The table below gives the calculated work function, density of states near the Fermi level and surface energy of 14 films that contain copper, obtained with PBEsol in GPAW 26.7.0.

| crystal | crystal structure | film | work function (eV) | DOS within 0.2 eV of the Fermi level (states/eV per atom) | surface energy (J/m²) |
|---|---|---|---|---|---|
| Ti4CuAg(110) | P4/mmm | 4.1 Å | 3.95 | 1.7 | 2.009 |
| Zr2Cu(110) | I4/mmm | 4.5 Å | 3.97 | 1.6 | 1.849 |
| CoNiCu(100) | Imm2 | 4.9 Å | 4.57 | 1.3 | 2.476 |
| NiCu(110) | P4/nmm | 7.0 Å | 4.85 | 1.1 | 2.236 |
| CuO(10-10) | wurtzite | 10.6 Å | 5.78 | 1.1 | 0.575 |
| Ta3Cu(111) | Cu3Au type | 7.0 Å | 4.73 | 1.0 | 2.515 |
| CuPt(10-10) | R-3m | 6.2 Å | 5.26 | 0.8 | 2.148 |
| CoCu3(110) | P4/mmm | 7.0 Å | 4.65 | 0.7 | 2.010 |
| Sr2CuO3(010) | Immm | 3.9 Å | 3.46 | 0.7 | 1.022 |
| BaCu2As2(100) | I4/mmm | 10.5 Å | 3.92 | 0.5 | 0.870 |
| NiCu6(001) | C2/m | 15.0 Å | 4.63 | 0.4 | 1.930 |
| LiInCuAu(110) | F-43m | 8.8 Å | 3.80 | 0.4 | 0.902 |
| InCu2Au2Sn(100) | I4mm | 8.0 Å | 4.61 | 0.4 | 1.018 |
| TlCu2S2(101) | I4/mmm | 3.6 Å | 5.16 | 0.3 | 0.411 |

The surface energy and the work function do not appear to be related here in any clear way. Although their surface energies are close, at 1.022 J/m² for Sr2CuO3(010) and 1.018 J/m² for InCu2Au2Sn(100), the work functions differ clearly: 3.46 eV against 4.61 eV. Of these crystals, CuO(10-10) has the largest work function, at 5.78 eV, whilst Sr2CuO3(010) has the smallest work function, at 3.46 eV.